# Minimum direct gaps for a set of crystals that contain nitrogen

The table below gives the calculated minimum direct gaps of 8 crystals that contain nitrogen, obtained with WC in ABINIT. All structures were relaxed with r2SCAN before these calculations. Unlike the other columns, the mean atomic mass comes straight from the formula rather than from the calculations.

```
crystal,mean atomic mass (u),minimum direct gap (eV)
Y3Sc2AlN6 (P2/m),39,0.2
Hf2GeN4 (P-3m1),69,0.6
Hf2CN4 (P-3m1),61,2.7
NbN (I4_1md),53,0.6
ScInN2 (Pmn2_1),47,1.6
Sc2AlIn3N6 (P2/m),45,1.1
NaN3 (C2/m),16,4.4
YAlInN3 (Imm2),45,1.3
```

Across these crystals, the minimum direct gap shows no clear trend with the mean atomic mass. The minimum direct gap ranges from 0.2 eV for Y3Sc2AlN6 to 4.4 eV for NaN3.